## Crystals with the half-Heusler structure: calculated bulk modulus, Grüneisen parameter, lattice parameter a and heat capacity at 300 K

The table below lists the bulk modulus, Grüneisen parameter, lattice parameter a and heat capacity at 300 K of 11 crystals with the half-Heusler structure, calculated with PET-OMAD-S in UPET.

<table>
<tr><th>crystal</th><th>bulk modulus (GPa)</th><th>Grüneisen parameter at 300 K</th><th>a (Å)</th><th>isobaric heat capacity at 300 K (J/(K·mol of atoms))</th></tr>
<tr><td>RbKTe</td><td>12</td><td>1.22</td><td>8.28</td><td>25.42</td></tr>
<tr><td>MgAgSb</td><td>62</td><td>2.10</td><td>6.47</td><td>24.95</td></tr>
<tr><td>MgPdSb</td><td>84</td><td>1.80</td><td>6.27</td><td>24.26</td></tr>
<tr><td>HfPdSn</td><td>136</td><td>1.58</td><td>6.28</td><td>24.25</td></tr>
<tr><td>MgPtSb</td><td>95</td><td>1.97</td><td>6.28</td><td>24.24</td></tr>
<tr><td>LiInGe</td><td>46</td><td>1.48</td><td>6.29</td><td>23.96</td></tr>
<tr><td>MgNiSb</td><td>88</td><td>1.71</td><td>6.01</td><td>23.79</td></tr>
<tr><td>LiMgSb</td><td>37</td><td>1.13</td><td>6.59</td><td>23.38</td></tr>
<tr><td>ScAuSi</td><td>123</td><td>1.65</td><td>6.12</td><td>23.14</td></tr>
<tr><td>LiZnP</td><td>68</td><td>1.45</td><td>5.67</td><td>22.15</td></tr>
<tr><td>TiNiSi</td><td>154</td><td>1.37</td><td>5.52</td><td>21.81</td></tr>
</table>

There is a broad tendency for a larger lattice parameter a to go with a lower bulk modulus. HfPdSn and LiZnP go against this tendency. HfPdSn has the larger lattice parameter a (6.28 Å against 5.67 Å), yet its bulk modulus is higher (136 GPa against 68 GPa). Of the crystals listed, TiNiSi has the highest bulk modulus (154 GPa) and RbKTe the lowest (12 GPa).